The table below lists the volume per atom, longitudinal speed of sound, Poisson's ratio and Young's modulus of 16 crystals of four elements, calculated with SevenNet-0 in SevenNet.

```
crystal,volume per atom (Å³),longitudinal speed of sound (km/s),Poisson's ratio,Young's modulus (GPa)
HfTiCN (I-4m2),11.1,6.95,0.28,359.9
NaZn2TlF6 (Pmm2),14.2,4.20,0.32,67.7
FeCoNiPt (Pmmm),12.4,3.68,0.33,113.6
Na2YSe2F (Cmmm),24.3,4.77,0.29,61.3
LaSc2TiO6 (P-3m1),13.5,6.45,0.38,102.3
CdSn2Te2Se (P3m1),29.5,3.11,0.35,38.6
LiZnPO4 (Pnma),10.5,6.08,0.34,91.7
TiNbWN3 (P3m1),10.4,6.25,0.40,175.3
LiTa2AgO6 (Cmmm),12.1,5.78,0.28,206.9
La2TiPbO6 (R-3),15.4,4.63,0.33,96.6
ZrHfW2Mo2 (Imm2),18.5,4.59,0.40,117.4
MgSc4ZnO8 (F-43m),12.3,7.64,0.31,164.1
K2NbSbO6 (P4/mmm),13.3,7.87,0.22,262.4
BaZrTi2O7 (Imma),12.7,6.95,0.31,179.2
Li2MgSnSe4 (Pc),26.5,3.30,0.33,27.5
ZrTiW2Si4 (Pmm2),15.8,5.43,0.38,128.2
```

Crystals with a higher longitudinal speed of sound tend to have a higher Young's modulus as well, though the trend is not strict. Among the crystals that break the pattern are Na2YSe2F and FeCoNiPt, where a higher longitudinal speed of sound for Na2YSe2F (4.77 km/s against 3.68 km/s) goes with a lower Young's modulus (61.3 GPa against 113.6 GPa).